The table lists the gap between filled and empty levels and maximum shift of a host atom of 9 point defects in crystals that contain tin. All values were calculated with GFN1-xTB in tblite.

```
crystal	crystal structure	defect	gap between filled and empty levels (eV)	max. shift of a host atom (Å)
Si6Ge5Sn	P3m1	F interstitial, cell of 37 atoms	0.000	0.460
Si6Ge7Sn	R3m	Li interstitial, cell of 43 atoms	0.000	0.579
Si4Ge3Sn	P3m1	Si vacancy (next to 1 Si and 3 Sn), cell of 31 atoms	0.000	0.683
Si8Ge7Sn	R3m	Sn-on-Si antisite (site 5 of 8), cell of 48 atoms	0.000	0.181
Si3Ge4Sn	Pm	Ge-on-Si antisite (next to 1 Ge and 3 Si), cell of 32 atoms	0.023	0.052
Si7Sn	P-43m	Si-on-Sn antisite, cell of 32 atoms	0.057	0.192
Si7SnC8	Pm	Si interstitial, cell of 33 atoms	0.474	0.809
Si4SnC5	P3m1	C-on-Si antisite (site 2 of 4), cell of 40 atoms	1.577	0.290
Si5SnC6	P3m1	Sn-on-Si antisite (site 4 of 5), cell of 48 atoms	1.696	0.181
```

The maximum shift of a host atom and the gap between filled and empty levels showed no clear relation in this table.